## Calculated density and volume per atom of crystals of space group Pm that contain silicon

For 12 crystals of space group Pm that contain silicon, the table gives the density and volume per atom as calculated with PBEsol in the unnamed code. The mean atomic mass needs no calculation, since the formula fixes it.

```
crystal       density (g/cm³)  volume per atom (Å³)  mean atomic mass (u)
Si7Ge                   2.751                20.316                 33.65
ZrHf3Ti4Si8             6.888                15.714                 65.18
Pd5Pt3Si4Ge4           10.288                15.335                 95.01
TiPtSi2                 8.191                15.161                 74.78
HfCoSiGe                9.371                14.980                 84.53
PdIr3Si2Ge2            12.353                14.863                110.56
HfTiW2Si4               9.898                14.813                 88.30
CoPdSiGe                8.176                13.510                 66.52
Nb3CoNi4Si4             7.474                12.679                 57.06
CoNi3Si2Ge2             7.345                12.334                 54.56
VNi3Si4                 5.821                12.101                 42.42
NbCo4Ni3Si4             7.608                11.223                 51.42
```

PdIr3Si2Ge2 shows the highest density in the table, at 12.353 g/cm³, while Si7Ge has the lowest, at 2.751 g/cm³. As a rule, where the mean atomic mass is higher, the density is higher too. Compare ZrHf3Ti4Si8 with NbCo4Ni3Si4: ZrHf3Ti4Si8 has the higher mean atomic mass, 65.18 u against 51.42 u, while its density of 6.888 g/cm³ is lower than the 7.608 g/cm³ of NbCo4Ni3Si4. Although ZrHf3Ti4Si8 has the heavier atoms, it has the lower density. Its volume per atom of 15.714 Å³, against 11.223 Å³ for NbCo4Ni3Si4, more than makes up for the extra mass. Averaging the density gives 10.272 g/cm³ over the 3 crystals that contain palladium and 7.261 g/cm³ over the others.